Table of calculated minimum direct gap and elastic constant C44: crystals with the half-Heusler structure

The table reports minimum direct gap and elastic constant C44 for 6 crystals with the half-Heusler structure. These values were not measured but calculated, with AM05 in VASP.

```
crystal  minimum direct gap (eV)  C44 (GPa)
HfPdGe                     1.504         81
ThPtSn                     0.829         39
ThPdSn                     0.440         38
ZrPdGe                     1.237         75
ThNiSn                     0.261         35
TiPdGe                     1.515         78
```

A broad positive relation between elastic constant C44 and minimum direct gap is seen: the crystals with a higher elastic constant C44 mostly show a larger minimum direct gap. Counter to the trend, HfPdGe shows a minimum direct gap of 1.504 eV, which is smaller than the 1.515 eV found for TiPdGe, even though HfPdGe has the higher elastic constant C44 (81 GPa against 78 GPa). When the table is divided into the 3 crystals that contain germanium and the others, mean elastic constants C44 of 78 GPa and 37 GPa are found, respectively.